## Computed maximum gap near the Fermi level, change in volume per atom and distance to the site's neighbours for point defects in crystals that contain phosphorus

I've put the maximum gap near the Fermi level, change in volume per atom and distance to the site's neighbours of 7 point defects in crystals that contain phosphorus into the table below. The figures come from PBEsol calculations run in VASP.

| crystal | crystal structure | defect | max. gap near the Fermi level (eV) | change in volume (%) | mean distance to neighbours (Å) |
|---|---|---|---|---|---|
| AlP | zinc blende | 12.5% Br | 0.6 | 3.70 | 2.95 |
| Al4SbP3 | Cm | Pb-doped, cell of 32 atoms | 0.4 | 2.19 | 2.72 |
| Li4HgP2 | R-3m | Mg-doped, cell of 28 atoms | 0.2 | −0.59 | 2.70 |
| GaIn2AsP2 | Imm2 | Cd-doped, cell of 30 atoms | 0.4 | 1.25 | 2.58 |
| AlIn3As2P2 | Pmm2 | 16.7% Hg | 0.3 | −0.41 | 2.57 |
| Al4AsP3 | I-42m | Ge-doped, −0.5% biaxial strain in the (001) plane, cell of 32 atoms | 0.8 | 0.71 | 2.47 |
| Al2SbP | P3m1 | 11.1% Si | 0.3 | 0.21 | 2.44 |

On the whole, crystals with a larger maximum gap near the Fermi level also have a larger change in volume per atom, though not without exceptions. Ge-doped Al4AsP3 goes against this: its maximum gap near the Fermi level is larger than that of Pb-doped Al4SbP3 (0.8 eV against 0.4 eV), yet its change in volume per atom is smaller (0.71 % against 2.19 %).